## Overview of minimum direct gap, density and mean nearest-neighbour distance in crystals that contain barium

For 9 crystals that contain barium, the minimum direct gap, density and mean nearest-neighbour distance were calculated with revPBE in GPAW. The results are given below.

```
crystal           structure  minimum direct gap (eV)  density (g/cm³)  mean nearest-neighbour distance (Å)
BaHfAl2O6            P4/mmm                     2.52            7.048                                2.027
BaTiO3                 P4mm                     2.44            5.570                                2.095
BaAlSiH                P3m1                     1.19            3.688                                2.167
BaTiO3     cubic perovskite                     1.90            5.808                                2.195
Ba2TiPbO6             Fm-3m                     1.29            6.987                                2.217
BaSnO3     cubic perovskite                     0.84            6.800                                2.276
BaZrO3     cubic perovskite                     3.41            5.987                                2.300
BaF2               fluorite                     6.80            4.546                                2.750
BaCd2As2              P-3m1                     0.16            5.842                                2.915
```

The mean nearest-neighbour distance ranges from 2.027 Å for BaHfAl2O6 to 2.915 Å for BaCd2As2. The mean nearest-neighbour distance and the minimum direct gap show no clear relation in this table.

These calculations do not establish that every crystal listed can be made. Some are known only on paper.